This table holds calculated mean nearest-neighbour distance and formation energy for 18 crystals of space group Cm. The method was PBEsol, and the program was GPAW.

```
crystal        mean nearest-neighbour distance (Å)  formation energy (eV/atom)
Mo3Si3C5                                      1.92                        0.35
Ta3NbO10                                      1.93                       −2.81
Al2B3As5                                      2.15                       −0.02
Cu2GeS3                                       2.24                       −0.30
AlInS3                                        2.38                       −0.80
Zn3Cd3TeSe3S2                                 2.46                       −0.58
Al3In2Sb2P3                                   2.47                       −0.25
Ga5SbAs4                                      2.48                       −0.26
NbAsP                                         2.51                       −0.68
TaNb2P3                                       2.52                       −1.09
Ag2HgSnSe3S                                   2.52                       −0.22
Ge3Pb                                         2.54                        0.16
TiVSiGe                                       2.59                       −0.42
Al2InBi2As                                    2.60                       −0.04
Ga3In3Sb4As2                                  2.60                       −0.12
Cs3Rb5O4                                      2.74                       −0.99
Hg6Te5Se                                      2.75                       −0.18
Sn5PbTeSe2S3                                  2.89                       −0.43
```

In these data, formation energy does not follow mean nearest-neighbour distance in any clear way. Mo3Si3C5 and Ta3NbO10 match in mean nearest-neighbour distance (1.92 Å against 1.93 Å) but not in formation energy (0.35 eV/atom against −2.81 eV/atom). Averaged over the 3 crystals that contain niobium, the formation energy is −1.53 eV/atom, against −0.27 eV/atom for the rest. The formation energy is highest for Mo3Si3C5 and lowest for Ta3NbO10.